**Mean nearest-neighbour distance, minimum direct gap and density for a set of crystals that contain oxygen**

We calculated the mean nearest-neighbour distance, minimum direct gap and density of 9 crystals that contain oxygen with TPSS, using VASP 6.6.1, and collected the results in the table below.

| crystal | mean nearest-neighbour distance (Å) | minimum direct gap (eV) | density (g/cm³) |
|---|---|---|---|
| ThO2 (fluorite) | 2.43 | 4.7 | 9.94 |
| KLaO2 (R-3m) | 2.57 | 4.0 | 4.62 |
| MgO (P6_3/mmc) | 2.02 | 3.4 | 2.99 |
| Ba2HfTiO6 (Amm2) | 2.15 | 2.8 | 7.15 |
| RbNbO3 (P4mm) | 2.12 | 2.5 | 4.40 |
| Ca2TiPbO6 (P4/mmm) | 2.13 | 1.5 | 5.30 |
| TeSO6 (R-3) | 1.72 | 1.5 | 5.42 |
| SnO2 (Pbca) | 2.07 | 1.2 | 6.38 |
| Cd2GeSn2O8 (C2/m) | 2.01 | 0.8 | 6.01 |

The largest mean nearest-neighbour distance in the table belongs to KLaO2 (2.57 Å), and the smallest to TeSO6 (1.72 Å). Broadly speaking, the crystals whose mean nearest-neighbour distance is larger are also the ones whose minimum direct gap is larger. The trend does not hold for Ca2TiPbO6 and MgO. The mean nearest-neighbour distance is 2.13 Å for Ca2TiPbO6 and 2.02 Å for MgO, while the minimum direct gap is 1.5 eV for Ca2TiPbO6, which is smaller than the 3.4 eV of MgO. For MgO the mean nearest-neighbour distance is 2.02 Å and for Cd2GeSn2O8 it is 2.01 Å, which is nearly the same. The minimum direct gaps differ clearly, though, at 3.4 eV and 0.8 eV.